Listed are 11 crystals of space group Pmm2 that contain palladium with their volume per atom and maximum atomic spin moment, as calculated with PBE in Quantum ESPRESSO. The mean atomic mass is derived from the formula rather than computed.

| crystal | volume per atom (Å³) | max. spin moment of an atom (μB) | mean atomic mass (u) |
|---|---|---|---|
| Ni2PdPt | 13.34 | 0.87 | 104.72 |
| Co2Ni6Pd3Pt | 12.54 | 2.01 | 82.03 |
| CoNiPd2 | 13.34 | 2.02 | 82.62 |
| FeCoNiPd | 12.34 | 3.08 | 69.97 |
| Fe3CoNi5Pd3 | 12.38 | 3.09 | 69.93 |
| FeNiCuPd | 12.71 | 3.20 | 71.13 |
| FeNiPdPt | 13.66 | 3.23 | 104.01 |
| MnCoNiPd | 12.83 | 3.38 | 69.75 |
| MnCoCuPd | 13.15 | 3.51 | 70.96 |
| Mn2Ni6Pd3Pt | 12.95 | 3.64 | 81.36 |
| MnCoPdPt | 14.12 | 3.66 | 103.84 |

MnCoPdPt has the largest volume per atom in the table, 14.12 Å³. The smallest volume per atom, 12.34 Å³, belongs to FeCoNiPd. In most cases, the mean atomic mass increases as the volume per atom does.

Against this tendency, MnCoCuPd has a larger volume per atom than Co2Ni6Pd3Pt (13.15 Å³ against 12.54 Å³) and still a lower mean atomic mass (70.96 u against 82.03 u). The 5 crystals that contain platinum have a mean volume per atom of 13.32 Å³, the others one of 12.79 Å³.